For 13 crystals that contain gallium, the table shows the formation energy, minimum direct gap and mean nearest-neighbour distance. These were obtained from LDA calculations in GPAW 26.7.0. The column with the mean atomic mass is not a computed result. It is derived from the formula.

```
crystal     structure  mean atomic mass (u)  formation energy (eV/atom)  minimum direct gap (eV)  mean nearest-neighbour distance (Å)
AlGaO3            R32                 28.94                     −2.7816                      4.3                                1.898
ScAlGa2N4       P-42m                 33.43                     −1.1855                      3.1                                1.932
Sc2GaInO6       P-3m1                 37.04                     −2.8154                      2.3                                2.036
Ga2O3             R-3                 37.49                     −2.1138                      3.0                                1.936
ZnGaPS            R3m                 49.53                     −0.6259                      1.7                                2.315
AlGa2AsP2       I-4m2                 50.55                     −0.4282                      1.4                                2.372
Ga2CdS4        spinel                 54.30                     −0.7163                      1.7                                2.447
Ga3AsP2          P3m1                 57.67                     −0.3552                      1.2                                2.366
Ga2AsP            R3m                 61.34                     −0.3434                      1.0                                2.375
Ga2TlP3         I-4m2                 72.79                     −0.1733                      0.6                                2.396
AlGaIn2As4      P-42m                 78.25                     −0.2867                      0.3                                2.488
Ga2Sb2As3P         Pm                 79.84                     −0.0549                      0.8                                2.444
GaCuTe2         I-42d                 97.12                     −0.2518                      0.4                                2.534
```

The mean nearest-neighbour distance ranges from 1.898 Å for AlGaO3 to 2.534 Å for GaCuTe2. The table shows a link between the two properties. A larger mean nearest-neighbour distance mostly comes with a higher mean atomic mass. Compare Ga2CdS4 with Ga2AsP. The mean nearest-neighbour distance is larger for Ga2CdS4 (2.447 Å) than for Ga2AsP (2.375 Å). Still, the mean atomic mass of Ga2CdS4 is lower, at 54.30 u against 61.34 u.